Computed distance to the site's neighbours and change in volume per atom for a set of point defects in crystals that contain tin

With the unnamed code, the distance to the site's neighbours and change in volume per atom were computed at the PBEsol level for 13 point defects in crystals that contain tin, which are collected in the following table.

\begin{tabular}{lrrrr}
\hline
crystal & crystal structure & defect & mean distance to neighbours (Å) & change in volume (\%) \\
\hline
SnO2 & rutile & 6.25\% Se & 2.4729 & 6.01 \\
Sc2Au2GeSn & P-4m2 & 12.5\% Pb & 2.9787 & 3.86 \\
Ni2CuAuSn4 & P2/m & Ga-doped, cell of 32 atoms & 2.7078 & 2.07 \\
HfSnO4 & P-42\_1m & In-doped, cell of 24 atoms & 2.1507 & 1.09 \\
Cu3Sn & P6\_3/mmc & Mn-doped, cell of 24 atoms & 2.6949 & 0.57 \\
Ge3Sn & Pmn2\_1 & 4.17\% P & 2.5201 & -0.11 \\
AuSn & NiAs type & 4.17\% Ag & 2.8446 & -0.29 \\
Si3Ge3Sn2 & P3m1 & 25\% In & 2.5874 & -0.49 \\
Pt3Sn & Cmmm & Al-doped, −1.5\% biaxial strain in the (110) plane, cell of 32 atoms & 2.7647 & -0.90 \\
Cu2AgSn & Pmn2\_1 & Ge-doped, cell of 32 atoms & 2.7333 & -1.17 \\
Si2GeSn & P3m1 & S-doped, cell of 36 atoms & 2.6190 & -1.58 \\
Ge11Sn5 & Pmm2 & Ga-doped, cell of 32 atoms & 2.4723 & -1.59 \\
CuSnF6 & P-1 & Al-doped, cell of 32 atoms & 1.8478 & -6.91 \\
\hline
\end{tabular}

When the crystals are ordered by change in volume per atom, the values of the distance to the site's neighbours show no clear trend. A mean distance to the site's neighbours of 2.8437 Å is obtained for the 3 crystals that contain gold, compared with 2.4863 Å for the others. The distance to the site's neighbours ranges from 1.8478 Å for Al-doped CuSnF6 to 2.9787 Å for Sc2Au2GeSn with 12.5% Pb.